Mean nearest-neighbour distance, density, shear modulus and elastic constant C12 of crystals of space group P3m1

This table gathers calculated values of the mean nearest-neighbour distance, density, shear modulus and elastic constant C12 for 11 crystals of space group P3m1. All of them come from MACE-MPA-0 calculations run in MACE 0.3.16.

| crystal | mean nearest-neighbour distance (Å) | density (g/cm³) | shear modulus (GPa) | C12 (GPa) |
|---|---|---|---|---|
| NiIrRu2 | 2.5999 | 14.06 | 148.0 | 209 |
| TiCrMoN3 | 2.0775 | 7.00 | 66.1 | 169 |
| Mg3Zn2CuO6 | 1.9853 | 4.13 | 37.8 | 112 |
| Al5BAs6 | 2.3836 | 3.73 | 32.1 | 63 |
| AlGaTlP3 | 2.4109 | 4.76 | 29.4 | 54 |
| Si20Sn3C | 2.3115 | 3.05 | 36.7 | 52 |
| Mg2ZnS3 | 2.4092 | 2.62 | 22.2 | 44 |
| AlIn2As2P | 2.5349 | 4.59 | 25.8 | 44 |
| AlGa2SbAs2 | 2.5177 | 4.71 | 26.9 | 36 |
| Zn3TeSeS | 2.4553 | 4.91 | 22.5 | 35 |
| Cd5HgTe6 | 2.8789 | 5.73 | 11.9 | 29 |

In general, a higher elastic constant C12 goes along with a higher shear modulus in these crystals, with some exceptions. The comparison between Mg2ZnS3 and AlGa2SbAs2 departs from this pattern, since Mg2ZnS3 has the higher elastic constant C12, 44 GPa against 36 GPa, while its shear modulus is lower, 22.2 GPa against 26.9 GPa. The highest shear modulus in this set belongs to NiIrRu2 (148.0 GPa), and the lowest shear modulus belongs to Cd5HgTe6 (11.9 GPa).